Calculations with PBE in CP2K gave the density and volume per atom of 13 crystals of three elements. These values are collected in the table. The column of mean atomic mass is not output of the calculations. It is taken from the formula.

| crystal | structure | density (g/cm³) | mean atomic mass (u) | volume per atom (Å³) |
|---|---|---|---|---|
| GaAl3N4 | P-43m | 3.92 | 25.8 | 10.945 |
| CaTiO3 | cubic perovskite | 3.84 | 27.2 | 11.744 |
| Ce3HfO8 | P4/mmm | 7.79 | 60.6 | 12.912 |
| NaAlO2 | P4_12_12 | 2.63 | 20.5 | 12.935 |
| WMoO6 | P4/mmm | 5.60 | 47.0 | 13.922 |
| HfNiSi2 | Pmn2_1 | 8.58 | 73.3 | 14.191 |
| Cu6AuSn | P4/mmm | 10.16 | 87.1 | 14.232 |
| NiAg2Sn | Pm | 9.12 | 98.3 | 17.896 |
| Si5Ge5C2 | Pm | 4.00 | 44.0 | 18.241 |
| AlBSb2 | P3m1 | 4.82 | 70.3 | 24.254 |
| HgPb2Se3 | Immm | 8.29 | 142.0 | 28.430 |
| InAlSb2 | F-43m | 4.79 | 96.3 | 33.402 |
| CsSnI3 | cubic perovskite | 4.14 | 126.5 | 50.702 |

The density tends to follow the mean atomic mass. It is mostly higher where the mean atomic mass is higher. CsSnI3 and Ce3HfO8 break the tendency. With 126.5 u, the mean atomic mass of CsSnI3 is higher than the 60.6 u of Ce3HfO8. Its density, 4.14 g/cm³, is lower than the 7.79 g/cm³ of Ce3HfO8. Compared with Ce3HfO8, CsSnI3 has heavier atoms. It is nevertheless the less dense crystal. Its atoms are spread out more, at 50.702 Å³ per atom against 12.912 Å³. Density depends on mean atomic mass and volume per atom, and here the volume dominates. Averaged over the 4 crystals that contain aluminium, the density is 4.04 g/cm³. Averaged over the others, it is 6.84 g/cm³.